**Overview of maximum gap near the Fermi level and distance to the site's neighbours for point defects in crystals that contain oxygen**

The table below gives the maximum gap near the Fermi level and distance to the site's neighbours of 11 point defects in crystals that contain oxygen, all calculated with PBEsol in the unnamed plane-wave code.

| crystal | crystal structure | defect | max. gap near the Fermi level (eV) | mean distance to neighbours (Å) |
|---|---|---|---|---|
| Sr3SiO | Pnma | S-doped, cell of 40 atoms | 0.514 | 2.78 |
| Al2O3 | R-3c | 16.7% Br | 2.310 | 2.70 |
| Ta2O5 | Pmmn | 2.5% Ge | 1.054 | 2.39 |
| Sr2HfTiO6 | I4/m | Bi-doped, cell of 40 atoms | 1.068 | 2.17 |
| LuScSi2O7 | C2 | P-doped, cell of 33 atoms | 2.544 | 2.17 |
| K3TaO8 | I-42m | Hf-doped, cell of 48 atoms | 3.153 | 2.11 |
| In2Si2O7 | C2/m | Zr-doped, cell of 44 atoms | 2.861 | 2.10 |
| YGaO3 | P6_3cm | Zn-doped, cell of 30 atoms | 2.839 | 2.03 |
| BaTiO3 | R3m | 11.1% Si | 2.339 | 1.98 |
| WO3 | P6/mmm | 5.56% Si | 0.840 | 1.79 |
| MgO2 | Pa-3 | B-doped, cell of 48 atoms | 2.070 | 1.27 |

S-doped Sr3SiO has the largest distance to the site's neighbours in the table, at 2.78 Å, and B-doped MgO2 the smallest, at 1.27 Å. Comparing maximum gap near the Fermi level with distance to the site's neighbours across these crystals, I find no recognisable pattern.